In this example we computed the band gap, mean nearest-neighbour distance and ionisation energy of 9 films with (010) faces that contain oxygen. Every calculation used PBE and was run in Quantum ESPRESSO.

| crystal | crystal structure | film | band gap (eV) | mean nearest-neighbour distance (Å) | ionisation energy (eV) |
|---|---|---|---|---|---|
| Ba2LaNbO6(010) | C2/m | 12.3 Å | 2.508 | 2.1754 | 4.969 |
| MgZnO2(010) | C2/m | 7.6 Å | 0.806 | 2.0554 | 4.829 |
| Zr2HfTiO8(010) | Cmmm | 10.3 Å | 1.538 | 1.9976 | 6.801 |
| YNbO4(010) | Imm2 | 6.6 Å | 4.012 | 1.9414 | 6.697 |
| CaTi2O5(010) | Pmmn | 17.6 Å | 2.809 | 1.8834 | 6.684 |
| MgTiCu2O4(010) | C2/m | 6.1 Å | 1.530 | 1.8678 | 4.780 |
| VInO4(010) | P2/c | 17.2 Å | 1.633 | 1.8308 | 6.827 |
| HfGeN2O(010) | Cc | 9.3 Å | 1.554 | 1.8273 | 4.452 |
| SiGeO4(010) | P2_1/c | 4.4 Å | 3.089 | 1.7517 | 8.643 |

We looked for a trend between the band gap and the mean nearest-neighbour distance and did not find one in this table. Of all the crystals, Ba2LaNbO6(010) had the largest mean nearest-neighbour distance (2.1754 Å), while SiGeO4(010) had the smallest (1.7517 Å).